## Elastic constant C12, maximum zone-centre phonon frequency without LO shift, elastic constant C44 and shear modulus for crystals of four elements

Calculated values of elastic constant C12, maximum zone-centre phonon frequency without LO shift, elastic constant C44 and shear modulus are reported here for 9 crystals of four elements. They were obtained with SevenNet at the SevenNet-l3i5 level.

```
crystal              C12 (GPa)  max. phonon at Γ, no LO shift (cm⁻¹)  C44 (GPa)  shear modulus (GPa)
Sc2GeTe2Se2 (R-3m)          19                                   298       3.09                    7
Mg6WTeO12 (R-3)             90                                   805      68.27                   58
Sc2AlInO6 (P-6m2)          163                                   745      79.28                   64
Hf3Mo3Si2C4 (P-3m1)        159                                   619     120.86                   90
TiSiPb2O6 (P4/mmm)         108                                   715     115.46                   95
Ti2NbMoN4 (P3m1)           204                                   654      74.45                  115
Zr2NbCN2 (I4mm)            213                                   567      96.86                  123
Ta3VCN3 (P3m1)             244                                   773     113.71                  144
Ta2WCN2 (P3m1)             245                                   621     154.16                  160
```

Across the table, the shear modulus is highest for Ta2WCN2 (160 GPa) and lowest for Sc2GeTe2Se2 (7 GPa). On the whole, the shear modulus tends to be higher where the elastic constant C12 is higher. Sc2AlInO6 and TiSiPb2O6 provide a counterexample. The elastic constant C12 of Sc2AlInO6 is higher (163 GPa against 108 GPa), but the shear modulus of Sc2AlInO6 is lower (64 GPa against 95 GPa). The 4 crystals that contain nitrogen have a mean shear modulus of 136 GPa, compared with 63 GPa for the remainder.